For this report I calculated the mean nearest-neighbour distances of 18 crystals of four elements, using PBE in CP2K, and the results are gathered in the table below. The column for mean atomic mass follows from the formula alone and did not need any calculation.

```
crystal             mean atomic mass (u)  mean nearest-neighbour distance (Å)
NaLiB2O4 (I-4)                      14.4                                 1.67
TiSiSN2 (Cm)                        27.2                                 1.86
Hf2SiGeO8 (Pmmm)                    48.8                                 1.93
GaIn2Cu3O6 (C2/m)                   48.8                                 1.93
TiSnPb2O6 (R3m)                     67.7                                 2.08
Na4BN2Cl (P4/mmm)                   20.8                                 2.10
TiSeSN2 (I-4m2)                     37.4                                 2.10
AlPb2SbO6 (P4/mmm)                  65.9                                 2.13
MgGaHC (P4/mmm)                     26.8                                 2.21
ZrNbCN (P3m1)                       52.5                                 2.25
ScZnTlC2 (P-4m2)                    67.7                                 2.31
TiCoNiSi6 (I4mm)                    37.1                                 2.35
PdPtSiGe (Pm)                      100.6                                 2.47
TiNbW2Si4 (Pmm2)                    77.6                                 2.58
ZrTaZnPt (P4mm)                    133.2                                 2.81
HgSnTeSe (Ima2)                    131.5                                 2.88
Cs2AgBiBr6 (Fm-3m)                 106.2                                 3.10
Cs2LiPb3I9 (P-3m1)                 135.8                                 3.42
```

Broadly speaking, the mean atomic mass and the mean nearest-neighbour distance rise together, though there are some exceptions. One exception concerns TiSnPb2O6 and TiCoNiSi6. The mean atomic mass is higher for TiSnPb2O6 (67.7 u) than for TiCoNiSi6 (37.1 u), while the mean nearest-neighbour distance of TiSnPb2O6, at 2.08 Å, is smaller than that of TiCoNiSi6, at 2.35 Å. Likewise, Hf2SiGeO8 has a higher mean atomic mass than MgGaHC (48.8 u and 26.8 u respectively), but the mean nearest-neighbour distance of Hf2SiGeO8 is smaller, with 1.93 Å against 2.21 Å. Looking at the mean nearest-neighbour distance, the two ends of the range are Cs2LiPb3I9 at 3.42 Å and NaLiB2O4 at 1.67 Å.